Ionisation energy, electron affinity and band gap of films that contain aluminium

The ionisation energy, electron affinity and band gap below were calculated for 10 films that contain aluminium with PBE0@PBE, using GPAW. Structures come from an earlier relaxation with PBEsol.

| crystal | crystal structure | film | ionisation energy (eV) | electron affinity (eV) | band gap (eV) |
|---|---|---|---|---|---|
| Al2O3(11-20) | R-3 | 7.2 Å | 8.991 | 2.9 | 6.1 |
| AlBN2(100) | Pmn2_1 | 9.9 Å | 6.353 | 1.6 | 4.8 |
| AlGaB2N4(11-20) | P3m1 | 5.7 Å | 6.311 | 2.3 | 4.1 |
| Al4N3F3(100) | C2 | 16.2 Å | 6.119 | 2.4 | 3.7 |
| AlGa2N3(11-20) | P3m1 | 7.9 Å | 6.901 | 3.2 | 3.7 |
| AlP(10-10) | wurtzite | 16.7 Å | 6.513 | 3.3 | 3.2 |
| AlAs(11-20) | wurtzite | 10.0 Å | 6.221 | 3.4 | 2.9 |
| AlGaIn2As3P(010) | Cm | 10.3 Å | 5.828 | 3.7 | 2.1 |
| AlInAsP(010) | Pm | 10.2 Å | 5.969 | 3.9 | 2.1 |
| AlBAs2(11-20) | R3m | 5.5 Å | 5.008 | 3.4 | 1.6 |

On the whole, the electron affinity is smaller where the band gap is larger. One exception is Al2O3(11-20) compared with AlGaB2N4(11-20): a larger band gap (6.1 eV against 4.1 eV), but a larger electron affinity (2.9 eV against 2.3 eV). Crystals that contain arsenic (4 in the table) average 2.2 eV in band gap, the rest 4.3 eV.